Effective hole mass and effective electron mass of crystals of four elements: calculated values

Scope: 11 crystals of four elements. Quantities: effective hole mass and effective electron mass. Method: rSCAN, run in VASP. Before these calculations, all structures had been relaxed with PBEsol. The mean atomic mass is given for reference. It comes from the formula, not from the calculations. The calculations do not address whether these crystals can all be made. Some have not been made.

```
crystal     structure  mean atomic mass (u)  hole mass (mₑ)  electron mass (mₑ)
Sc2AlInN4      P4/mmm                  36.0            0.34                 0.3
YSc2In2N5         R3m                  47.8            0.43                 0.4
Al2GaIn3N6       P31m                  46.0            0.43                 0.2
Sr4GeTe4Se        R3m                 101.2            0.55                 0.3
Ti2SnPb3O9       P4mm                  65.3            0.60                 0.8
LuYAl2O6        Fm-3m                  41.4            0.75                 0.5
CaMgTi2O6        Imm2                  25.6            0.99                 1.0
Pb5Te2SeS2        R3m                 143.4            1.03                 0.7
Zn2In2CdO6        R3m                  51.7            1.25                 0.2
Ba3HfSn2O9     P4/mmm                  64.8            1.80                 0.3
AlGaIn2O6       P-6m2                  42.2            1.92                 0.3
```

For the 5 crystals that contain indium, the mean effective electron mass is 0.3 mₑ, compared with 0.6 mₑ for the others. Sorting by effective electron mass gives no clear ordering of the mean atomic mass.